### Calculated lattice parameter a, minimum optical phonon frequency and elastic constant C11 for crystals of space group Pm-3

I ran PET-OMat-S calculations in UPET for 12 crystals of space group Pm-3, and the table collects their lattice parameter a, minimum optical phonon frequency and elastic constant C11.

```
crystal  a (Å)  min. optical phonon at Γ (cm⁻¹)  C11 (GPa)
Nb6InTl  5.352                             45.3        158
ZnNiW6   4.968                             55.5        453
Nb6InSn  5.334                             65.5        151
Ta6GeSn  5.257                             66.9        258
CuPtW6   5.001                             69.8        508
Ta6AlPt  5.192                             71.1        347
V6GaPb   4.916                             78.8        181
AlPtMo6  4.990                            103.2        370
CoRhMo6  4.926                            121.2        389
NiRuMo6  4.927                            129.3        400
V6PtSi   4.753                            133.2        372
Cr6InSi  4.670                            136.7        312
```

Crystals with a larger lattice parameter a mostly have a lower minimum optical phonon frequency, though not in every case. One exception is Ta6AlPt: its lattice parameter a is larger than that of ZnNiW6 (5.192 Å against 4.968 Å), yet its minimum optical phonon frequency is higher (71.1 cm⁻¹ against 55.5 cm⁻¹). For V6GaPb the lattice parameter a is 4.916 Å and for NiRuMo6 it is 4.927 Å, nearly the same, while the minimum optical phonon frequency is 78.8 cm⁻¹ for V6GaPb and 129.3 cm⁻¹ for NiRuMo6.